## Calculated mean nearest-neighbour distance and density of states near the Fermi level of crystals that contain gallium

Below are the mean nearest-neighbour distance and density of states near the Fermi level of 7 crystals that contain gallium, obtained from PBE calculations in VASP 6.6.1. Unlike the other columns, the mean atomic mass comes from the formula, not from the calculations.

```
crystal                     mean atomic mass (u)  mean nearest-neighbour distance (Å)  DOS within 0.2 eV of the Fermi level (states/eV per atom)
GaMo6Sb (Pm-3)                             95.90                               2.5567                                                        0.5
BaGaCuH6 (F-43m)                           30.74                               1.9676                                                        0.1
GaAs (rock salt)                           72.32                               2.6973                                                        0.6
LaGaSe3 (cubic perovskite)                 89.11                               2.7092                                                        0.3
ZnGaFe6 (P2/m)                             58.77                               2.4795                                                        0.7
ZrGa8 (I4/mmm)                             72.11                               2.9004                                                        0.6
MnGaNi2 (Heusler)                          60.51                               2.5140                                                        0.7
```

No crystal in the table exceeds ZrGa8 in mean nearest-neighbour distance, at 2.9004 Å, and none falls below BaGaCuH6, at 1.9676 Å. Crystals with a larger mean nearest-neighbour distance tend to have a higher mean atomic mass as well. Compared with GaMo6Sb, ZrGa8 has a larger mean nearest-neighbour distance (2.9004 Å against 2.5567 Å) but a lower mean atomic mass (72.11 u against 95.90 u), contrary to the trend.